**Results for crystals of space group C2/m: transverse speed of sound and formation energy**

We calculated the transverse speed of sound and formation energy of 15 crystals of space group C2/m with PET-OMAD-S. The runs were done in UPET 0.3.1. The table below collects the results.

| crystal | transverse speed of sound (km/s) | formation energy (eV/atom) |
|---|---|---|
| Ge3SnSe4 | 2.19 | -0.28 |
| SnPb5Se2S4 | 1.80 | -0.52 |
| LaSc4InN6 | 3.90 | -1.45 |
| TlBiTeSe | 1.44 | -0.35 |
| LaSc6GaN8 | 4.54 | -1.60 |
| ZrBe | 3.02 | 0.03 |
| WAs2 | 2.70 | -0.11 |
| BaSr3Li4P4 | 3.07 | -0.98 |
| YAl2InN4 | 4.40 | -0.98 |
| Ti6C5 | 5.58 | -0.94 |
| Cd3SnTe2Se2 | 1.84 | -0.37 |
| Zr4TeSeN4 | 3.26 | -1.66 |
| MgCuS2 | 2.75 | -0.75 |
| Zr2HfTi3N6 | 4.41 | -1.91 |
| Ge8TeSe7 | 2.32 | -0.22 |

ZrBe has the highest formation energy in the table, at 0.03 eV/atom. Zr2HfTi3N6 has the lowest, at -1.91 eV/atom. In most cases, the crystals with a higher formation energy have a lower transverse speed of sound. The trend does not hold for ZrBe and SnPb5Se2S4. ZrBe has a formation energy of 0.03 eV/atom, which is higher than the -0.52 eV/atom of SnPb5Se2S4. Its transverse speed of sound of 3.02 km/s is still higher than the 1.80 km/s of SnPb5Se2S4.